For 7 crystals that contain nickel, the bulk modulus and mean nearest-neighbour distance were obtained from HSE06 calculations in the unnamed plane-wave code and are collected in the following table.

| crystal | structure | bulk modulus (GPa) | mean nearest-neighbour distance (Å) |
|---|---|---|---|
| Ni6Cu2C | Fm-3m | 196 | 2.00 |
| In2Ni6C | Fm-3m | 168 | 2.05 |
| Ni3PdSi8 | Pm-3m | 150 | 2.36 |
| AlNi2 | I4/mmm | 180 | 2.42 |
| Al4CoNi2Cu | Pmmm | 164 | 2.47 |
| Al2CoNi | Heusler | 152 | 2.49 |
| Sr2NiCuP2 | P-6m2 | 75 | 2.59 |

On the whole, crystals with a larger mean nearest-neighbour distance are found to have a lower bulk modulus. This tendency does not hold for Al4CoNi2Cu and Ni3PdSi8. Although Al4CoNi2Cu has the larger mean nearest-neighbour distance of the two (2.47 Å against 2.36 Å), its bulk modulus, 164 GPa, is higher than that of Ni3PdSi8, 150 GPa. The smallest mean nearest-neighbour distance is obtained for Ni6Cu2C, with 2.00 Å, and the largest for Sr2NiCuP2, with 2.59 Å.